### Crystals of space group R3m and their calculated elastic constant C44, Debye temperature and density

In this exercise we examine 9 crystals of space group R3m. The table reports their elastic constant C44, Debye temperature and density, each calculated with GFN1-xTB as implemented in tblite.

| crystal | C44 (GPa) | elastic Debye temperature (K) | density (g/cm³) |
|---|---|---|---|
| Ga2In3AsP4 | 26.70 | 289.35 | 4.598 |
| Ga4InAs5 | 22.09 | 257.72 | 5.261 |
| Al4Ga3As7 | 25.60 | 300.36 | 4.409 |
| Ga7SbAs5P | 24.43 | 266.77 | 4.915 |
| MgGa4CdO8 | 26.76 | 359.31 | 5.678 |
| Al2In3As3P2 | 15.53 | 234.45 | 4.645 |
| Al7AsP6 | 31.95 | 457.03 | 2.483 |
| Al2Ga3As4P | 27.22 | 309.87 | 4.329 |
| Al2Ga3As2P3 | 30.53 | 355.53 | 3.754 |

A higher elastic constant C44 is generally accompanied by a lower density in this table. Consider, as a counterexample, MgGa4CdO8 and Al2In3As3P2. The elastic constant C44 is 26.76 GPa for MgGa4CdO8 and 15.53 GPa for Al2In3As3P2, whereas the density is 5.678 g/cm³ and 4.645 g/cm³, so the density of MgGa4CdO8 is higher despite its higher elastic constant C44. The mean density is 3.924 g/cm³ among the 5 crystals that contain aluminium and 5.113 g/cm³ among the rest.